Computed electron affinity and band gap of selected sheets that contain tellurium

This table gives calculated values of the electron affinity and band gap for 16 sheets that contain tellurium. All calculations were carried out with HSE06@PBE in GPAW 26.7.0. Each crystal structure was first relaxed with rev-vdW-DF2, and the calculations were then performed on the relaxed structures.

```json
[
  {"crystal": "WTeSe", "form": "4 layers", "electron affinity (eV)": 3.2, "band gap (eV)": 1.158},
  {"crystal": "Ge4TeSe3", "form": "single layer", "electron affinity (eV)": 3.3, "band gap (eV)": 1.316},
  {"crystal": "Sn2TeSe", "form": "2 layers", "electron affinity (eV)": 3.4, "band gap (eV)": 1.045},
  {"crystal": "MoTe2", "form": "parallel, Te over Te", "electron affinity (eV)": 3.5, "band gap (eV)": 1.487},
  {"crystal": "GaTe", "form": "single layer", "electron affinity (eV)": 3.6, "band gap (eV)": 2.073},
  {"crystal": "GeSnTe2", "form": "single layer", "electron affinity (eV)": 3.6, "band gap (eV)": 1.060},
  {"crystal": "GeSnSb4Te8", "form": "single layer", "electron affinity (eV)": 4.0, "band gap (eV)": 0.874},
  {"crystal": "GeBiSbTe4", "form": "2 layers", "electron affinity (eV)": 4.0, "band gap (eV)": 0.778},
  {"crystal": "GeBi2Te4", "form": "parallel, Te over a deeper Te", "electron affinity (eV)": 4.0, "band gap (eV)": 0.960},
  {"crystal": "SnSb2Te4", "form": "turned 180°, Te over Te", "electron affinity (eV)": 4.1, "band gap (eV)": 0.784},
  {"crystal": "SnBiSbTe4", "form": "turned 180°, Te over Sb", "electron affinity (eV)": 4.2, "band gap (eV)": 0.725},
  {"crystal": "Sn2BiSb3Te8", "form": "2 layers", "electron affinity (eV)": 4.2, "band gap (eV)": 0.603},
  {"crystal": "CdPTe3", "form": "2 layers", "electron affinity (eV)": 4.2, "band gap (eV)": 1.236},
  {"crystal": "Sb4Te5Se", "form": "2 layers", "electron affinity (eV)": 4.3, "band gap (eV)": 0.544},
  {"crystal": "Sb4Te3Se3", "form": "single layer", "electron affinity (eV)": 4.3, "band gap (eV)": 1.006},
  {"crystal": "GeTe", "form": "single layer", "electron affinity (eV)": 4.4, "band gap (eV)": 0.486}
]
```

GeTe has the largest electron affinity in the table, at 4.4 eV, whereas the smallest electron affinity belongs to WTeSe, at 3.2 eV. As the band gap becomes larger, the electron affinity mostly becomes smaller, with some exceptions. Compare GaTe with WTeSe: GaTe has the larger band gap (2.073 eV against 1.158 eV) but the larger electron affinity (3.6 eV against 3.2 eV). CdPTe3 likewise does not follow the trend when set against GeSnSb4Te8. Its band gap is larger (1.236 eV versus 0.874 eV), whereas its electron affinity is larger (4.2 eV versus 4.0 eV). Of the crystals in the table, 7 contain antimony. Their mean electron affinity is 4.2 eV, whereas that of the rest is 3.7 eV.